## Films that contain oxygen: ionisation energy, maximum atomic spin moment and band gap

The table lists the ionisation energy, maximum atomic spin moment and band gap of 9 films that contain oxygen, calculated with r2SCAN in VASP. All values refer to crystal structures that had been relaxed with PBE in an earlier step.

| crystal | crystal structure | film | ionisation energy (eV) | max. spin moment of an atom (μB) | band gap (eV) |
|---|---|---|---|---|---|
| VO2(001) | P4_2/mnm | 4.3 Å | 5.36 | 0.918 | 0.224 |
| HfVO4(110) | I4_1md | 4.7 Å | 5.15 | 0.961 | 0.301 |
| TiVO4(010) | Cmmm | 6.6 Å | 5.75 | 1.085 | 0.385 |
| BaFe2P2O8(100) | P-1 | 4.0 Å | 4.72 | 3.573 | 1.191 |
| GdO(110) | zinc blende | 7.6 Å | 3.15 | 6.832 | 0.420 |
| V2Mn2O7(110) | C2/m | 15.3 Å | 5.81 | 4.443 | 0.777 |
| Sr3Mn2O5(001) | – | 13 Å, Mn at the surface | 5.28 | 4.567 | 1.060 |
| CaMnO3(100) | Pnma | 8.0 Å | 6.10 | 2.852 | 0.443 |
| NbVO4(100) | I-4m2 | 7.8 Å | 4.91 | 1.832 | 0.172 |

- A larger band gap is, for most entries, accompanied by a larger maximum atomic spin moment.
- This does not apply to every pair. BaFe2P2O8(100) has a larger band gap than GdO(110) (1.191 eV and 0.420 eV) and nevertheless a smaller maximum atomic spin moment (3.573 μB and 6.832 μB).
- The largest maximum atomic spin moment in the table belongs to GdO(110) (6.832 μB), the smallest maximum atomic spin moment to VO2(001) (0.918 μB).
- The 5 crystals that contain vanadium have a mean maximum atomic spin moment of 1.848 μB, compared with 4.456 μB for the others.